## On the minimum direct gap and mean nearest-neighbour distance of films with (001) faces

The following table gives the minimum direct gap and mean nearest-neighbour distance of 8 films with (001) faces. Every value in it was calculated with PBEsol in VASP.

| crystal | crystal structure | film | minimum direct gap (eV) | mean nearest-neighbour distance (Å) |
|---|---|---|---|---|
| TlHgSe(001) | – | 7 Å, Tl at the surface | 0.4 | 2.911 |
| PbTe(001) | rock salt | 6.4 Å | 1.2 | 2.996 |
| ScGaN2(001) | Fd-3m | 8.7 Å | 1.7 | 2.129 |
| BaCeO3(001) | Pnma | 9.3 Å | 2.0 | 2.260 |
| ZnO(001) | rock salt | 4.3 Å | 2.3 | 2.113 |
| HfO2(001) | P4_2/mnm | 4.8 Å | 2.6 | 1.983 |
| NaAgCl2(001) | – | 11 Å, Na at the surface | 3.1 | 2.720 |
| AlN(001) | rock salt | 12.2 Å | 3.4 | 2.014 |

Where the minimum direct gap is larger, the mean nearest-neighbour distance is mostly smaller. Compare NaAgCl2(001) and ScGaN2(001). The minimum direct gap is 3.1 eV for NaAgCl2(001) and 1.7 eV for ScGaN2(001), the mean nearest-neighbour distance 2.720 Å and 2.129 Å. Here the crystal with the larger minimum direct gap has the larger mean nearest-neighbour distance, contrary to the trend. At one end of the range in minimum direct gap stands AlN(001) with 3.4 eV, at the other TlHgSe(001) with 0.4 eV.